### Values of band gaps across crystals of space group R3m that contain sulfur

We ran PBE calculations in FLEUR on 9 crystals of space group R3m that contain sulfur and collected their band gaps in the table below. The crystal structures were relaxed beforehand with PBEsol, not with the method used for these values. The mean atomic mass column is taken from the formula, not from any of the runs.

```
crystal	mean atomic mass (u)	band gap (eV)
MgZnS2	38	2.5
ZnS	49	2.3
Zn5Se4S	67	1.4
YCuSO	50	1.0
Al2CS	25	0.9
Pb2TeS	144	0.7
InTlSeS	108	0.1
GaTlSeS	96	0.0
PtPbTeS	140	0.0
```

The mean atomic mass and the band gap mostly move in opposite directions here, with a few crystals out of step. For Pb2TeS and GaTlSeS the rule breaks down. The mean atomic mass is 144 u for Pb2TeS and 96 u for GaTlSeS, while the band gap is 0.7 eV for Pb2TeS and 0.0 eV for GaTlSeS, so the band gap of Pb2TeS is larger. Another case is ZnS against Al2CS. With 49 u, ZnS has a higher mean atomic mass than Al2CS with 25 u, and still the band gap of ZnS, 2.3 eV, is larger than that of Al2CS, 0.9 eV. For the 3 entries that contain zinc, the mean band gap comes to 2.1 eV. For all other entries it is 0.5 eV.

Keep in mind that PBE usually gives band gaps smaller than the measured values.